### Calculated band gaps of crystals of space group P2/m that contain oxygen

We calculated the band gaps of 10 crystals of space group P2/m that contain oxygen with PBE, using Quantum ESPRESSO, and collected the results in this table. Unlike the other columns, the mean atomic mass is simply worked out from each formula.

| crystal | band gap (eV) | mean atomic mass (u) |
|---|---|---|
| Si3GeO8 | 3.54 | 23.7 |
| Hf3SiO8 | 3.01 | 57.6 |
| HfTi3O8 | 1.98 | 37.5 |
| Na2TiNiO4 | 0.90 | 27.1 |
| InCu7O4 | 0.20 | 52.0 |
| NbV2WO8 | 0.00 | 42.2 |
| ZrHfNb2O8 | 0.00 | 48.6 |
| Li2VInO4 | 0.00 | 30.5 |
| Nb3WO8 | 0.00 | 49.2 |
| HfV3O8 | 0.00 | 38.3 |

There is no clear connection between the band gap and the mean atomic mass for these crystals. For the 3 crystals that contain niobium, the mean band gap comes to 0.00 eV. The remaining crystals average 1.38 eV.

Not all of these crystals are necessarily possible to make. Calculations of this kind can't tell, and some of them exist only on paper.